### Calculated maximum shift of a host atom and maximum gap near the Fermi level of indium vacancies

Using VASP with PBE, maximum shift of a host atom and maximum gap near the Fermi level were computed for 9 indium vacancies, and these values make up the table below.

```
crystal,crystal structure,defect,max. shift of a host atom (Å),max. gap near the Fermi level (eV)
GaIn2BiO6,R3,"In vacancy (site 1 of 2), cell of 29 atoms",0.59,1.40
InAlN2,Pmc2_1,"In vacancy, cell of 31 atoms",0.25,0.70
AlGaIn2O6,R3,"In vacancy (site 2 of 2), cell of 39 atoms",0.21,1.91
AlIn2As2P,P3m1,"In vacancy (next to 1 As and 3 P), cell of 23 atoms",0.18,0.49
AlGa3In2P6,Cm,"In vacancy (site 2 of 2), cell of 23 atoms",0.16,0.86
GaInCu2S4,I-4,"In vacancy, cell of 31 atoms",0.16,0.59
ScInN2,R-3m,"In vacancy, cell of 27 atoms",0.13,2.03
Sc2InN3,P-3m1,"In vacancy, cell of 23 atoms",0.11,1.33
Sc3InN4,I4/mmm,"In vacancy, cell of 31 atoms",0.07,0.55
```

The maximum gap near the Fermi level ranges from 0.49 eV for the In vacancy in AlIn2As2P up to 2.03 eV for the In vacancy in ScInN2. Plotted against each other, maximum shift of a host atom and maximum gap near the Fermi level would show no clear trend in this table.